Calculations with PBEsol in Quantum ESPRESSO give the work function and surface energy for the 9 films that contain lanthanum in the table below.

| crystal | crystal structure | film | work function (eV) | surface energy (J/m²) |
|---|---|---|---|---|
| LaInRh2Sb(100) | I4mm | 4.4 Å | 4.1 | 0.97 |
| LaIr2Si2(100) | P4/nmm | 4.2 Å | 4.0 | 1.72 |
| LaSb2(110) | Cmce | 6.6 Å | 3.8 | 0.77 |
| LaCoCuGe2(100) | I-4m2 | 6.2 Å | 3.7 | 1.46 |
| LaMnSi2(001) | Cmcm | 8.0 Å | 3.7 | 1.56 |
| LaSi(001) | Pnma | 9.0 Å | 3.3 | 1.24 |
| LaZnNi(10-10) | P-62m | 12.3 Å | 2.8 | 1.30 |
| SrLa(11-20) | WC type | 7.7 Å | 2.6 | 0.61 |
| LaTiO3(001) | Pnma | 5.5 Å | 2.6 | 1.24 |

Knowing the surface energy of a crystal in this table tells us little about its work function. Averaged over the 3 crystals that contain silicon, the surface energy is 1.51 J/m², compared with 1.06 J/m² for the remaining crystals.